**Density and volume per atom for a set of crystals of two elements**

This section collects density and volume per atom for 10 crystals of two elements. The values are results of PBE+D3(BJ) calculations carried out with Quantum ESPRESSO 7.5.

| crystal | structure | density (g/cm³) | volume per atom (Å³) |
|---|---|---|---|
| BiI | rock salt | 7.637 | 36.515 |
| InSe | P6_3/mmc | 5.476 | 29.384 |
| SrSe2 | I4/mmm | 4.782 | 28.423 |
| SnSe2 | rutile | 5.553 | 27.577 |
| AuSn4 | Ccce | 8.865 | 25.168 |
| CuSe | Cmcm | 6.182 | 19.140 |
| CdO | P4_2/mnm | 6.142 | 17.358 |
| CaZn5 | P6/mmm | 6.087 | 16.685 |
| LiGa2 | P6/mmm | 4.985 | 16.255 |
| InN | P-6m2 | 6.791 | 15.751 |

Among these crystals, AuSn4 has the highest density (8.865 g/cm³), while SrSe2 has the lowest (4.782 g/cm³). No clear connection between the density and the volume per atom can be seen in these data.

The relation used here is simple. Density is mean atomic mass in u divided by volume per atom in Å³, and the factor 1.6605 converts this to g/cm³. If the table is split into the 4 crystals that contain selenium and the remainder, the mean density is 5.498 g/cm³ in the first group and 6.751 g/cm³ in the second.